Using UPET at the PET-OMat-S+D3(BJ) level, the density and mean nearest-neighbour distance were obtained for 8 crystals that contain palladium. They are listed below. The mean atomic mass needs no calculation beyond the formula itself.

| crystal | structure | mean atomic mass (u) | density (g/cm³) | mean nearest-neighbour distance (Å) |
|---|---|---|---|---|
| Pd3P2S8 | P-3m1 | 49.1 | 3.763 | 2.1146 |
| Rb4PdPtC4 | C2/m | 69.1 | 4.394 | 2.1580 |
| Rb2PdC2 | P-3m1 | 60.3 | 3.814 | 2.1632 |
| Sr2PdO3 | Immm | 54.9 | 6.059 | 2.1739 |
| Nb2Pd3Se8 | Pbam | 87.4 | 6.715 | 2.4813 |
| K2PdCl4 | P4/mmm | 46.6 | 2.703 | 2.5758 |
| Rb2Pd3Se4 | Fddd | 89.6 | 5.681 | 2.7071 |
| Pd3Sn | Cu3Au type | 109.5 | 11.499 | 2.8173 |

The extremes of density are Pd3Sn with 11.499 g/cm³ and K2PdCl4 with 2.703 g/cm³. There is a general tendency for the mean atomic mass to increase with the density. The tendency does not hold for Sr2PdO3 and Rb4PdPtC4. Although Sr2PdO3 has the higher density of the two (6.059 g/cm³, 4.394 g/cm³), its mean atomic mass of 54.9 u is lower than the 69.1 u of Rb4PdPtC4. The volume per atom of Rb4PdPtC4 is 26.13 Å³, compared with 15.06 Å³ for Sr2PdO3. This larger volume outweighs its heavier atoms, so Rb4PdPtC4 is the less dense.